# Data for crystals that contain antimony: shear modulus, effective hole mass and effective electron mass

The following table contains calculated values of the shear modulus, effective hole mass and effective electron mass for 9 crystals that contain antimony. The calculations were carried out in the unnamed code with PBEsol.

```
crystal                shear modulus (GPa)  hole mass (mₑ)  electron mass (mₑ)
ZnSiSb2 (I-42d)                      32.12            0.09                0.15
ZnSiSbAs (I2_12_12_1)                36.66            0.09                0.05
Zn2Si2SbAs3 (C2)                     40.47            0.12                0.08
Ga6SbAsP4 (C222)                     46.14            0.16                0.09
LiLuRhSb (F-43m)                     58.48            0.28                0.35
Li9Sb2As (Immm)                      29.54            0.30                0.38
LiYRhSb (F-43m)                      56.20            0.31                0.39
LiScRhSb (F-43m)                     61.98            0.38                0.51
Cd2BiSbO6 (R3)                       38.58            2.20                0.87
```

As a rule, the crystals with the larger effective electron mass are also those with the larger effective hole mass. An exception is found in ZnSiSb2 and Zn2Si2SbAs3: ZnSiSb2 has the larger effective electron mass of the two (0.15 mₑ against 0.08 mₑ), yet its effective hole mass is smaller than that of Zn2Si2SbAs3 (0.09 mₑ against 0.12 mₑ).